**Calculated density of states near the Fermi level and surface energy of films with (110) faces that contain copper**

Each of the 14 films with (110) faces that contain copper below was calculated with PBEsol in GPAW 26.7.0, and the table gives the resulting density of states near the Fermi level and surface energy.

| crystal | crystal structure | film | DOS within 0.2 eV of the Fermi level (states/eV per atom) | surface energy (J/m²) |
|---|---|---|---|---|
| Ti4CuAg(110) | P4/mmm | 6.2 Å | 1.761 | 2.2 |
| Ni2CuIr(110) | Pmmm | 8.4 Å | 1.646 | 2.2 |
| NiCu(110) | P4/mmm | 5.3 Å | 1.157 | 2.3 |
| TiAl2Cu(110) | P4/mmm | 4.0 Å | 0.974 | 1.6 |
| TiCuRuW(110) | P4mm | 4.4 Å | 0.907 | 2.1 |
| TiCu2Au(110) | P4/mmm | 8.9 Å | 0.883 | 1.5 |
| ScInCu2(110) | Heusler | 6.7 Å | 0.632 | 1.5 |
| Al2CuRu(110) | Cmme | 6.4 Å | 0.509 | 1.9 |
| Ga2Cu(110) | antifluorite | 6.1 Å | 0.422 | 1.1 |
| AlCu2Au(110) | Pmmm | 4.4 Å | 0.310 | 1.1 |
| Cu(110) | fcc | 18.9 Å | 0.294 | 1.9 |
| AlCu(110) | P4/mmm | 10.0 Å | 0.289 | 1.2 |
| ZnCu2Hg(110) | Pmmm | 6.4 Å | 0.272 | 1.0 |
| MgCuBi(110) | half-Heusler | 11.2 Å | 0.209 | 0.7 |

As a tendency, the crystals with the higher surface energies are also those with the higher densities of states near the Fermi level, with some exceptions. This does not hold for Cu(110) against TiCu2Au(110). With 1.9 J/m² its surface energy is higher than the 1.5 J/m² of TiCu2Au(110), but its density of states near the Fermi level is lower: 0.294 states/eV per atom compared with 0.883 states/eV per atom. Taking only the 4 crystals that contain titanium, the mean density of states near the Fermi level comes to 1.131 states/eV per atom, against 0.574 states/eV per atom for the remaining ones. The density of states near the Fermi level ranges from 0.209 states/eV per atom for MgCuBi(110) up to 1.761 states/eV per atom for Ti4CuAg(110).